Films that contain oxygen: maximum atomic spin moment, electron affinity, mean nearest-neighbour distance and band gap

Calculated with HSE06 in the unnamed plane-wave code: maximum atomic spin moment, electron affinity, mean nearest-neighbour distance and band gap for 10 films that contain oxygen.

| crystal | crystal structure | film | max. spin moment of an atom (μB) | electron affinity (eV) | mean nearest-neighbour distance (Å) | band gap (eV) |
|---|---|---|---|---|---|---|
| Mg4VO5(001) | I4/m | 4.2 Å | 2.41 | 1.502 | 2.08 | 1.46 |
| MoO2(311) | fluorite | 8.9 Å | 1.44 | 3.524 | 1.99 | 1.91 |
| Nb2Cu3O8(001) | P-1 | 11.5 Å | 0.76 | 5.659 | 1.87 | 3.01 |
| CuWO4(001) | P2/c | 5.0 Å | 0.77 | 5.466 | 1.78 | 3.20 |
| NiMoO4(110) | Cmcm | 4.7 Å | 1.72 | 5.184 | 1.81 | 3.30 |
| CoAs2O6(11-20) | P-31m | 7.2 Å | 2.71 | 4.950 | 1.78 | 3.44 |
| BaY2NiO5(100) | Immm | 3.7 Å | 1.69 | 1.513 | 2.17 | 3.51 |
| MgVO3(010) | Cmcm | 5.1 Å | 0.76 | 3.079 | 1.81 | 3.52 |
| NiWO4(010) | P2/c | 11.2 Å | 1.75 | 5.494 | 1.83 | 3.58 |
| Ba2CuP2O8(001) | C2/m | 13.2 Å | 0.77 | 3.020 | 1.73 | 3.64 |

Maximum atomic spin moment and electron affinity are not clearly related here. CuWO4(001) and MgVO3(010) differ little in maximum atomic spin moment, 0.77 μB against 0.76 μB, yet clearly in electron affinity, 5.466 eV against 3.079 eV. Mean maximum atomic spin moment: 0.77 μB for the 3 crystals that contain copper, 1.78 μB for the others.